# Comparing titanium-doped crystals by substitution energy, change in volume per atom and distance to the site's neighbours

For 9 titanium-doped crystals, we calculated the substitution energy, change in volume per atom and distance to the site's neighbours with HSE06, using the unnamed code, and gathered the results in the table.

\begin{tabular}{lrrrrr}
\hline
crystal & crystal structure & defect & substitution energy (eV) & change in volume (\%) & mean distance to neighbours (Å) \\
\hline
ZrTe & WC type & Ti-doped, cell of 36 atoms & 0.885 & -0.616 & 2.851 \\
MgTe & wurtzite & Ti-doped, cell of 48 atoms & 0.810 & 0.201 & 2.828 \\
YZrN2 & R-3m & Ti-doped, cell of 28 atoms & 0.809 & -1.391 & 2.240 \\
LaAlO3 & R-3c & Ti-doped, cell of 40 atoms & 0.534 & 2.018 & 1.999 \\
InSb & Cmcm & Ti-doped, cell of 24 atoms & 0.407 & -2.991 & 3.070 \\
Sc2C & CdI2 type & Ti-doped, cell of 27 atoms & 0.132 & -1.753 & 2.072 \\
V3Sn & Pm-3n & Ti-doped, cell of 32 atoms & 0.034 & 0.876 & 2.893 \\
TaPd3 & I4/mmm & Ti-doped, cell of 36 atoms & -0.604 & -0.239 & 2.775 \\
WN & WC type & Ti-doped, cell of 36 atoms & -4.772 & -0.441 & 2.154 \\
\hline
\end{tabular}

Whatever the change in volume per atom, the distance to the site's neighbours seems to go its own way in this table. No crystal in the table exceeds the distance to the site's neighbours of Ti-doped InSb, at 3.070 Å, and none falls below that of Ti-doped LaAlO3, at 1.999 Å. Defect energies here describe neutral defects, where atoms are exchanged with the pure elements.